**Crystals that contain oxygen, computed band gaps**

The table below lists the band gaps of 14 crystals that contain oxygen, calculated with PBE0 in the unnamed code. The structures used here are those obtained from a relaxation with PBEsol. The column for mean atomic mass requires no calculation of the kind described above. It is determined by the formula.

```json
[
  {"crystal": "MgSiO3", "structure": "Ibam", "mean atomic mass (u)": 20, "band gap (eV)": 6.9},
  {"crystal": "Hf3TiO8", "structure": "Amm2", "mean atomic mass (u)": 59, "band gap (eV)": 5.2},
  {"crystal": "ScTaO4", "structure": "Cmmm", "mean atomic mass (u)": 48, "band gap (eV)": 5.0},
  {"crystal": "MgGaInO4", "structure": "R3m", "mean atomic mass (u)": 39, "band gap (eV)": 4.4},
  {"crystal": "SrSc2HfO6", "structure": "R32", "mean atomic mass (u)": 45, "band gap (eV)": 5.2},
  {"crystal": "LaScAlGaO6", "structure": "R3", "mean atomic mass (u)": 38, "band gap (eV)": 7.2},
  {"crystal": "Si2N2O", "structure": "Cmc2_1", "mean atomic mass (u)": 20, "band gap (eV)": 7.3},
  {"crystal": "Al2Ga2SiO8", "structure": "C2/m", "mean atomic mass (u)": 27, "band gap (eV)": 6.2},
  {"crystal": "Mg2GeO4", "structure": "P-3m1", "mean atomic mass (u)": 26, "band gap (eV)": 6.1},
  {"crystal": "La2O3", "structure": "Ia-3", "mean atomic mass (u)": 65, "band gap (eV)": 5.7},
  {"crystal": "HfTiO4", "structure": "P2/c", "mean atomic mass (u)": 48, "band gap (eV)": 5.3},
  {"crystal": "Sr2ZrPbO6", "structure": "Amm2", "mean atomic mass (u)": 57, "band gap (eV)": 2.7},
  {"crystal": "SnSiO4", "structure": "P2_1", "mean atomic mass (u)": 35, "band gap (eV)": 5.4},
  {"crystal": "PbTiO3", "structure": "P4mm", "mean atomic mass (u)": 61, "band gap (eV)": 3.6}
]
```

The band gap and the mean atomic mass tend to move in opposite directions: where the band gap is larger, the mean atomic mass is mostly lower. The tendency does not hold for La2O3 and MgGaInO4. Although the band gap of La2O3 is larger (5.7 eV, compared with 4.4 eV), its mean atomic mass of 65 u is higher than the 39 u of MgGaInO4. Another exception concerns LaScAlGaO6 and Mg2GeO4. Of the two, LaScAlGaO6 has the larger band gap, 7.2 eV as opposed to 6.1 eV. Its mean atomic mass, however, is higher than that of Mg2GeO4, at 38 u against 26 u. Whether each of these crystals can be made is not settled by such calculations, and several exist only on paper.